This table covers 16 crystals that contain tungsten. For each, it gives the formation energy, density and mean nearest-neighbour distance, calculated with PBEsol in GPAW. Calculations of this kind cannot confirm that each crystal can be made. Some of them exist only on paper.

\begin{tabular}{lrrrr}
\hline
crystal & structure & formation energy (eV/atom) & density (g/cm³) & mean nearest-neighbour distance (Å) \\
\hline
WSnTe2Se2 & P-1 & -0.145 & 7.1 & 2.628 \\
NbW2Si6 & Fmmm & -0.488 & 8.4 & 2.621 \\
W4Si5Ge3 & Cm & -0.268 & 10.8 & 2.609 \\
VW2Si3Ge3 & Cm & -0.272 & 9.5 & 2.593 \\
VW2MoSi8 & Cmmm & -0.502 & 7.7 & 2.580 \\
Ti2W3Si4 & C2/m & -0.277 & 9.8 & 2.563 \\
Ga2W & P6\_3/mmc & 0.566 & 10.8 & 2.527 \\
CaW2PbS6 & P4/mmm & -0.529 & 6.5 & 2.514 \\
Ni4W & I4/m & -0.132 & 12.3 & 2.505 \\
Ta2Co9W & R3m & -0.231 & 13.0 & 2.459 \\
WSe3 & P6/mmm & 0.199 & 5.5 & 2.450 \\
CoNiW2Si2 & R-3m & 0.122 & 10.2 & 2.407 \\
TaWMo2P4 & P-6m2 & -0.069 & 7.9 & 2.366 \\
Nb3Al2W3C4 & P3m1 & -0.296 & 10.1 & 2.255 \\
WS3 & P4/nmm & -0.076 & 4.0 & 2.211 \\
Ta2WB6 & R-3m & -0.516 & 12.6 & 1.958 \\
\hline
\end{tabular}

Here, knowing the formation energy says little about the mean nearest-neighbour distance.